# Computed ionisation energy and minimum direct gap for films that contain silver

The following table contains calculated values of the ionisation energy and minimum direct gap for 6 films that contain silver. The calculations were performed in VASP with HSE03. All crystal structures had been relaxed with PBEsol before the present calculations were made.

```
crystal         crystal structure                     film  ionisation energy (eV)  minimum direct gap (eV)
Ag6TeO6(11-20)                R-3                   10.3 Å                     5.6                     1.31
Ag2Se(100)             P2_12_12_1                    9.0 Å                     5.8                     1.90
TiAg4S4(100)                I-42m                   11.8 Å                     6.1                     1.58
AgCl(001)               rock salt                   10.9 Å                     6.3                     3.56
Li3Ag2I5(110)                   –  10 Å, Ag at the surface                     6.4                     2.62
AgHF2(11-20)                 R-3m                    9.3 Å                     7.0                     3.49
```

A tendency is apparent: where the ionisation energy is higher, the minimum direct gap is usually larger as well. The tendency is not followed by TiAg4S4(100) and Ag2Se(100). Here TiAg4S4(100) has the higher ionisation energy, 6.1 eV compared with 5.8 eV, while its minimum direct gap of 1.58 eV is smaller than the value of 1.90 eV for Ag2Se(100).